### Band gaps across a set of crystals of space group R3m

The table summarizes PBE results from Quantum ESPRESSO for the band gaps of 9 crystals of space group R3m. The mean atomic mass in the table requires no calculation, since it follows from the formula.

<table>
<tr><th>crystal</th><th>mean atomic mass (u)</th><th>band gap (eV)</th></tr>
<tr><td>SiGeSn3</td><td>91</td><td>0.00</td></tr>
<tr><td>Hf2NbN2</td><td>96</td><td>0.00</td></tr>
<tr><td>AlIn4Sb4As</td><td>105</td><td>0.00</td></tr>
<tr><td>Ga2In3Sb4P</td><td>100</td><td>0.00</td></tr>
<tr><td>HgPb3Te4</td><td>167</td><td>0.26</td></tr>
<tr><td>Si6Ge</td><td>34</td><td>0.51</td></tr>
<tr><td>AlIn6P7</td><td>67</td><td>0.65</td></tr>
<tr><td>Al3Ga2As4P</td><td>55</td><td>0.88</td></tr>
<tr><td>BaSrTi2O6</td><td>42</td><td>2.41</td></tr>
</table>

Broadly, crystals with a higher mean atomic mass tend to have a smaller band gap. HgPb3Te4 does not fit this tendency: its mean atomic mass is higher than that of SiGeSn3 (167 u against 91 u), yet its band gap is larger (0.26 eV against 0.00 eV). The tendency fails for Al3Ga2As4P and Si6Ge too. Here Al3Ga2As4P is the one with the higher mean atomic mass, 55 u as opposed to 34 u, while its band gap is larger than that of Si6Ge (0.88 eV and 0.51 eV).